## On the density, mean nearest-neighbour distance and formation energy of crystals of space group P2/m

Using UPET with PET-OMAD-S, the density, mean nearest-neighbour distance and formation energy were computed for 10 crystals of space group P2/m. The table below summarises the results. No calculation was needed for the mean atomic mass, which was derived from the formula of each crystal.

```
crystal     density (g/cm³)  mean nearest-neighbour distance (Å)  formation energy (eV/atom)  mean atomic mass (u)
Li2YSbTe4             5.557                               2.9958                      −0.872                    92
Ta5Nb                15.639                               2.8182                      −0.001                   166
CuAu3Sb4             10.726                               2.7345                      −0.023                   143
TiMo5                 9.547                               2.6882                      −0.086                    88
Mg2ZnGe3S6            4.040                               2.6043                      −0.717                    44
Cu3AuGe4              8.773                               2.4752                       0.035                    85
Y6ScInN8              6.117                               2.3698                      −1.634                    50
Y6ScAlN8              5.655                               2.3370                      −1.737                    45
Y6ScGaN8              5.926                               2.3357                      −1.633                    48
TiTa2VC4             10.404                               2.1476                      −0.724                    64
```

Of the crystals in the table, Ta5Nb had the highest density, at 15.639 g/cm³, and Mg2ZnGe3S6 the lowest, at 4.040 g/cm³. The table showed a tendency for the density to be higher in crystals where the mean atomic mass was higher.

One exception was Li2YSbTe4, whose mean atomic mass of 92 u was higher than the 50 u of Y6ScInN8, while its density, 5.557 g/cm³, was lower than that of Y6ScInN8, 6.117 g/cm³. Although the atoms of Li2YSbTe4 were heavier on average, Li2YSbTe4 was less dense than Y6ScInN8. This was because each atom occupied more volume, 27.45 Å³ compared with 13.66 Å³. Along the series Y6ScAlN8 5.655 g/cm³, Y6ScGaN8 5.926 g/cm³, Y6ScInN8 6.117 g/cm³, where one element was exchanged for its heavier neighbour in the group, the density rose throughout. Calculations of this type could not tell whether each of the crystals was possible to make, and a number of them existed only on paper.